Crystals that contain iodine: calculated minimum direct gap and effective hole mass

I calculated minimum direct gap and effective hole mass for 8 crystals that contain iodine with r2SCAN, using the unnamed code. The results are collected in the table below.

\begin{tabular}{lrr}
\hline
crystal & minimum direct gap (eV) & hole mass (mₑ) \\
\hline
Cs2RbSn3I9 (P-3m1) & 0.447 & 0.041 \\
SnPI (Cm) & 0.625 & 0.639 \\
SnAs2H5CI3 (Amm2) & 1.494 & 0.835 \\
Cs2Pb2I3Br3 (Pmmm) & 1.642 & 0.160 \\
CuI (zinc blende) & 1.669 & 0.481 \\
CsIBr2 (R-3m) & 2.418 & 1.455 \\
Cs2LiSbI6 (Fm-3m) & 2.421 & 1.004 \\
CsRbPb2I6 (Pmn2\_1) & 2.894 & 0.922 \\
\hline
\end{tabular}

On the whole, a larger effective hole mass goes with a larger minimum direct gap in this table. This does not hold for SnPI and Cs2Pb2I3Br3. Although SnPI has the larger effective hole mass (0.639 mₑ against 0.160 mₑ), its minimum direct gap of 0.625 eV is smaller than that of Cs2Pb2I3Br3, 1.642 eV.